Films with (10-10) faces: electron affinity, ionisation energy and band gap

Here we look at 6 films with (10-10) faces. For each one, the table gives the electron affinity, ionisation energy and band gap, calculated with HSE06@PBE using GPAW. The atomic positions and cell shapes come from an earlier relaxation with PBEsol.

```
crystal         crystal structure    film  electron affinity (eV)  ionisation energy (eV)  band gap (eV)
BaSr2O3(10-10)              P-3m1  12.8 Å                    1.90                    3.72            1.8
AlSb(10-10)              wurtzite   3.8 Å                    3.07                    5.55            2.5
CdHgS2(10-10)              P6_3mc   7.2 Å                    4.58                    6.26            1.7
MgO(10-10)               P6_3/mmc  15.1 Å                    1.85                    6.53            4.7
AlN(10-10)               wurtzite   8.1 Å                    2.73                    6.56            3.8
BeO(10-10)               wurtzite   7.0 Å                    1.15                    8.40            7.3
```

Comparing any two crystals in the table, the one with the larger electron affinity will usually have the smaller band gap. This is a general pattern rather than a rule without exceptions. One exception is given by AlSb(10-10) and BaSr2O3(10-10), with values of electron affinity of 3.07 eV and 1.90 eV and values of band gap of 2.5 eV and 1.8 eV. Here the crystal with the larger electron affinity, AlSb(10-10), has the larger band gap.